## Table of volume per atom and net spin moment per atom for crystals of space group C2/m

Below are the volume per atom and net spin moment per atom for 18 crystals of space group C2/m. All values were calculated with PBEsol using the unnamed code.

| crystal | volume per atom (Å³) | net moment per atom (μB) |
|---|---|---|
| Fe4Ni | 10.940 | 2.01 |
| Cr3Te4 | 23.045 | 1.38 |
| Mn3As2 | 13.300 | 1.13 |
| EuZrC4 | 12.774 | 1.09 |
| Co4Ru | 10.925 | 0.99 |
| Co3Ni8Pt | 10.868 | 0.89 |
| CsCrCl3 | 27.090 | 0.80 |
| Mn2PtIr | 12.740 | 0.75 |
| CoRhIr2 | 13.136 | 0.46 |
| CoH4Cl2O2 | 12.556 | 0.33 |
| Sr4MnCuO6 | 14.340 | 0.33 |
| CoCu4 | 11.119 | 0.28 |
| TiV3O8 | 9.805 | 0.25 |
| MnRhSb6 | 24.542 | 0.25 |
| BaMoP2O8 | 14.177 | 0.17 |
| Hf3CrN4 | 10.727 | 0.10 |
| Al5FeCu4 | 13.399 | 0.07 |
| CrPtO2 | 10.732 | 0.00 |

Of all the crystals listed, Fe4Ni has the largest net spin moment per atom (2.01 μB) and CrPtO2 the smallest (0.00 μB). Sorting by net spin moment per atom does not bring the volume per atom into any recognisable order for this set. A mean net spin moment per atom of 0.22 μB is found for the 5 crystals that contain oxygen, and one of 0.78 μB for the others.